Comparing lattice parameter c and formation energy across crystals of space group Pmn2_1 that contain arsenic

For 6 crystals of space group Pmn2_1 that contain arsenic, we compute the lattice parameter c and formation energy with SevenNet-0, using SevenNet, and collect the results in the table below.

```json
[
  {"crystal": "Tl2Ag2AsCl", "c (Å)": 8.1709, "formation energy (eV/atom)": -0.262},
  {"crystal": "Mo2AsP", "c (Å)": 6.3463, "formation energy (eV/atom)": -0.532},
  {"crystal": "GaInSbAs", "c (Å)": 6.1834, "formation energy (eV/atom)": -0.187},
  {"crystal": "FeAsI", "c (Å)": 6.1287, "formation energy (eV/atom)": -0.054},
  {"crystal": "Ru2AsP", "c (Å)": 6.0338, "formation energy (eV/atom)": -0.450},
  {"crystal": "MnCoAs2", "c (Å)": 5.9312, "formation energy (eV/atom)": -0.317}
]
```

We find no clear connection between the lattice parameter c and the formation energy of these crystals. The lattice parameter c ranges from 5.9312 Å for MnCoAs2 up to 8.1709 Å for Tl2Ag2AsCl.